For 14 crystals of two elements, the Fermi velocity, density of states near the Fermi level, volume per atom and minimum optical phonon frequency were calculated with WC, using SIESTA. The results are given in the table below.

\begin{tabular}{lrrrrr}
\hline
crystal & structure & mean Fermi velocity (×10⁵ m/s) & DOS within 0.2 eV of the Fermi level (states/eV per atom) & volume per atom (Å³) & min. optical phonon at Γ (cm⁻¹) \\
\hline
SnPb & Pmma & 6.4 & 0.2 & 38.62 & 13 \\
SnPb & NiAs type & 10.1 & 0.5 & 31.66 & 56 \\
Sr2N & R-3m & 5.1 & 0.3 & 27.94 & 107 \\
In3Pb & Cmmm & 11.2 & 0.4 & 27.29 & 25 \\
AlIn3 & P4/mmm & 10.3 & 0.5 & 23.78 & 32 \\
Cd2Rh & P4/mmm & 7.7 & 0.3 & 20.46 & 82 \\
Ta3Nb & Cmmm & 4.6 & 1.4 & 17.75 & 66 \\
TiGa & P4/mmm & 4.2 & 0.7 & 15.29 & 193 \\
NiMo & WC type & 4.4 & 1.0 & 13.11 & 164 \\
NiRu3 & P-6m2 & 4.2 & 1.0 & 12.85 & 127 \\
TiCu3 & Fm-3m & 3.3 & 0.7 & 12.36 & 179 \\
LuH2 & fluorite & 7.3 & 0.2 & 10.12 & 1020 \\
MgB2 & P6/mmm & 8.4 & 0.2 & 9.68 & 356 \\
VC & WC type & 2.8 & 0.7 & 9.16 & 508 \\
\hline
\end{tabular}

At the upper end of the minimum optical phonon frequency values is LuH2, with 1020 cm⁻¹. At the lower end is SnPb (Pmma), with 13 cm⁻¹. In most cases, a larger volume per atom goes together with a lower minimum optical phonon frequency. One exception: SnPb (NiAs type) has a larger volume per atom than In3Pb (31.66 Å³ against 27.29 Å³), while the minimum optical phonon frequency of SnPb (NiAs type) is higher (56 cm⁻¹ against 25 cm⁻¹). A further exception appears for Sr2N and AlIn3. Although the volume per atom of Sr2N (27.94 Å³) is larger than that of AlIn3 (23.78 Å³), the minimum optical phonon frequency of Sr2N, 107 cm⁻¹, is higher than the 32 cm⁻¹ found for AlIn3.